# A comparison of maximum zone-centre phonon frequency without LO shift and shear modulus across crystals of space group Pmmm

This table summarises the maximum zone-centre phonon frequency without LO shift and shear modulus of 8 crystals of space group Pmmm. The values are not measured but were calculated with PET-OMat-S in UPET 0.3.1.

| crystal | max. phonon at Γ, no LO shift (cm⁻¹) | shear modulus (GPa) |
|---|---|---|
| NiPtMo2 | 223.68 | 101.6 |
| Fe2Ni3Ru3 | 249.19 | 99.4 |
| CoNi8Pt3 | 250.26 | 92.2 |
| Mn2FeNi3 | 260.70 | 62.2 |
| MnCoNi5Pt | 262.93 | 84.2 |
| Mn6CoPt5 | 272.66 | 51.2 |
| Ti3TaSi4 | 381.44 | 52.6 |
| LaYRu6Si4 | 419.29 | 70.3 |

- The maximum zone-centre phonon frequency without LO shift and the shear modulus move in opposite directions in most cases, though not in every pair of crystals.
- LaYRu6Si4 departs from this trend. Its maximum zone-centre phonon frequency without LO shift is higher than that of Mn6CoPt5 (419.29 cm⁻¹ against 272.66 cm⁻¹), yet its shear modulus is higher (70.3 GPa against 51.2 GPa).
- LaYRu6Si4 stands at the upper end of the range, with a maximum zone-centre phonon frequency without LO shift of 419.29 cm⁻¹, and NiPtMo2 at the lower end, with 223.68 cm⁻¹.